Here we look at 20 crystals of space group Cmmm. For each one, the maximum zone-centre phonon frequency without LO shift, density and mean nearest-neighbour distance were computed with MACE-MPA-0, using MACE 0.3.16, and the results are collected in the table.

```
crystal     max. phonon at Γ, no LO shift (cm⁻¹)  density (g/cm³)  mean nearest-neighbour distance (Å)
ErNbO4                                    742.67              6.7                                2.047
NbInO4                                    735.58              5.8                                2.036
Ti3PbO8                                   717.46              5.7                                1.987
Ba2SrPb3O9                                629.69              7.7                                2.324
Hf2Mo2CN                                  601.64             11.2                                2.153
SrPt3O6                                   592.87             10.0                                2.066
CoCuO4                                    578.63              5.4                                1.858
BaCu3O4                                   519.83              5.2                                2.056
Sr3ZnO4                                   468.56              5.1                                2.391
ZrRu3N4                                   448.30              8.9                                2.133
WMoSi4                                    393.78              8.0                                2.611
Al8CoCuRh2                                376.04              4.6                                2.490
TaNb3S8                                   371.86              4.9                                2.431
HfWSi4                                    353.14              9.0                                2.665
MnFe2Ni5                                  280.38              8.4                                2.509
Fe14CoNi                                  264.80              7.9                                2.478
HfTiGe2                                   261.03              8.8                                2.646
KScBr4                                    258.71              2.9                                2.751
NbVSe4                                    217.16              5.6                                2.512
CoW7                                      183.83             18.0                                2.708
```

- Scanning the mean nearest-neighbour distance column, you will find the largest value for KScBr4, at 2.751 Å, and the smallest for CoCuO4, at 1.858 Å.
- There is a tendency here, though not a strict law. A higher maximum zone-centre phonon frequency without LO shift generally goes with a smaller mean nearest-neighbour distance.
- Ba2SrPb3O9 and BaCu3O4 run against this tendency. Ba2SrPb3O9 has the higher maximum zone-centre phonon frequency without LO shift of the two (629.69 cm⁻¹ and 519.83 cm⁻¹), while its mean nearest-neighbour distance is larger (2.324 Å and 2.056 Å).